This table holds the defect formation energy, maximum atomic spin moment and gap between filled and empty levels of 13 gallium vacancies in crystals that contain oxygen. The numbers come from r2SCAN calculations run in VASP.

```
crystal    crystal structure                                      defect  defect formation energy (eV)  max. spin moment of an atom (μB)  gap between filled and empty levels (eV)
Ga2CdO4               spinel                Ga vacancy, cell of 27 atoms                           9.5                             0.400                                     0.000
Sc3GaO6                  R-3                Ga vacancy, cell of 39 atoms                          10.5                             0.360                                     0.000
Ga2O3                   R-3c                Ga vacancy, cell of 39 atoms                           4.5                             0.552                                     0.343
ScGa2InO6                 R3  Ga vacancy (site 2 of 2), cell of 39 atoms                           9.5                             0.527                                     0.607
GaInO3                   R3c                Ga vacancy, cell of 39 atoms                           9.6                             0.522                                     0.253
Mg3AlGaO6                R3m                Ga vacancy, cell of 43 atoms                           9.2                             0.591                                     0.000
ZnGa2O4               spinel                Ga vacancy, cell of 27 atoms                           9.6                             0.401                                     0.000
LaGaO3                  R-3c                Ga vacancy, cell of 29 atoms                           9.5                             0.395                                     0.000
TaGa2SbO8               Cmmm                Ga vacancy, cell of 23 atoms                          10.6                             0.709                                     0.586
AlGaO3                   R32                Ga vacancy, cell of 39 atoms                           9.3                             0.538                                     0.310
CaGa2O4               spinel                Ga vacancy, cell of 27 atoms                           9.3                             0.430                                     0.152
MgScGaO4                Imma                Ga vacancy, cell of 27 atoms                           9.3                             0.432                                     0.000
GaCuO2                  R-3m                Ga vacancy, cell of 27 atoms                           6.4                             0.344                                     0.000
```

Of all crystals in the table, the Ga vacancy in TaGa2SbO8 has the largest maximum atomic spin moment (0.709 μB). The Ga vacancy in GaCuO2 has the smallest maximum atomic spin moment (0.344 μB). Compare the gap between filled and empty levels and maximum atomic spin moment columns. Mostly, where the gap between filled and empty levels is larger, the maximum atomic spin moment is larger too. Not all crystals follow it. The Ga vacancy in GaInO3 has a larger gap between filled and empty levels than the Ga vacancy in Mg3AlGaO6, 0.253 eV versus 0.000 eV. Its maximum atomic spin moment, however, is smaller: 0.522 μB versus 0.591 μB. Compare the Ga vacancy in ScGa2InO6 with the Ga vacancy in Ga2O3 as well. The gap between filled and empty levels is 0.607 eV for the Ga vacancy in ScGa2InO6 and 0.343 eV for the Ga vacancy in Ga2O3. So the Ga vacancy in ScGa2InO6 has the larger gap between filled and empty levels. But the maximum atomic spin moment of the Ga vacancy in ScGa2InO6 (0.527 μB) is smaller than that of the Ga vacancy in Ga2O3 (0.552 μB). This is a further exception.

Each defect is neutral. Its energy counts atoms that are exchanged with the pure elements.